Listed here are 9 crystals of space group Amm2 that contain oxygen with their minimum direct gaps. The values were calculated with r2SCAN, using VASP 6.6.1. Structural relaxation had been carried out earlier with PBEsol. The mean atomic mass requires no calculation beyond the formula itself.

```
crystal	minimum direct gap (eV)	mean atomic mass (u)
ZrHf3O8	5.1	62.9
Sr2ZrHfO6	4.5	54.1
ZrHfSi2O8	3.9	37.8
RbNbO3	3.3	45.3
NaLaSn2O6	3.0	49.5
KScSn2O6	2.8	41.7
NbO2F	2.6	36.0
RbKNb2O6	2.3	40.6
RbKAu2O4	2.2	72.8
```

The values give no sign of a systematic link between the minimum direct gap and the mean atomic mass. A mean minimum direct gap of 4.5 eV is found for the 3 crystals that contain zirconium, and one of 2.7 eV for the remainder.